### Young's modulus and longitudinal speed of sound across a set of crystals of space group P4/mmm

Each row of the table is one of 10 crystals of space group P4/mmm, and the columns give the Young's modulus and longitudinal speed of sound. These values were obtained by calculation with PBE in VASP.

| crystal | Young's modulus (GPa) | longitudinal speed of sound (km/s) |
|---|---|---|
| CuAgCl2 | 16.6 | 3.306 |
| In2TeSe | 54.9 | 3.392 |
| NaLaSbI | 46.7 | 3.452 |
| BaCdO2 | 98.4 | 4.533 |
| Li5InP | 42.4 | 4.569 |
| Al3NiAg2 | 80.3 | 4.710 |
| NbCu | 143.4 | 5.201 |
| BaSrZr2O6 | 225.1 | 6.943 |
| ScH2F | 69.2 | 7.153 |
| YSc2AlN4 | 321.8 | 8.830 |

A crystal with a higher longitudinal speed of sound will, more often than not, also have a higher Young's modulus. Not every pair follows this rule. Li5InP has a higher longitudinal speed of sound than In2TeSe (4.569 km/s against 3.392 km/s), yet its Young's modulus is lower: 42.4 GPa against 54.9 GPa. Start by finding the ends of the range. YSc2AlN4 has the highest Young's modulus in the table, 321.8 GPa, and CuAgCl2 has the lowest Young's modulus, 16.6 GPa.